For 6 crystals of four elements, the net spin moment per atom and band gap on the k-point mesh given in the table were obtained from r2SCAN calculations performed with VASP. The crystal structures used in these calculations had previously been relaxed at the PBE+U level. Zero stands for any gap under 0.1 eV. The mean atomic mass requires no calculation, as it is fixed by the chemical formula.

```json
[
  {"crystal": "Mn2AgBiO6", "structure": "Cmmm", "net moment per atom (μB)": 0.600, "gap on the k-point mesh (eV)": 0.00, "mean atomic mass (u)": 52.3},
  {"crystal": "Cs2CoP2O7", "structure": "P-42_1m", "net moment per atom (μB)": 0.000, "gap on the k-point mesh (eV)": 2.07, "mean atomic mass (u)": 41.6},
  {"crystal": "ZnCrCu2O4", "structure": "C222_1", "net moment per atom (μB)": 0.250, "gap on the k-point mesh (eV)": 0.80, "mean atomic mass (u)": 38.6},
  {"crystal": "Nb2Co2NiO8", "structure": "C2/c", "net moment per atom (μB)": 0.615, "gap on the k-point mesh (eV)": 1.22, "mean atomic mass (u)": 37.7},
  {"crystal": "Sr2VAl3O8", "structure": "P2_1", "net moment per atom (μB)": 0.143, "gap on the k-point mesh (eV)": 1.62, "mean atomic mass (u)": 31.1},
  {"crystal": "Ca3MnZnO6", "structure": "R-3c", "net moment per atom (μB)": 0.000, "gap on the k-point mesh (eV)": 2.84, "mean atomic mass (u)": 30.6}
]
```

In general, a larger band gap on the k-point mesh goes along with a smaller net spin moment per atom in this set. For Nb2Co2NiO8 and Mn2AgBiO6 the tendency does not hold. With 1.22 eV, the band gap on the k-point mesh of Nb2Co2NiO8 is larger than the 0.00 eV of Mn2AgBiO6, yet its net spin moment per atom, 0.615 μB, is larger than 0.600 μB. The present calculations say nothing about whether all of these crystals can be made, and some have so far been described only on paper.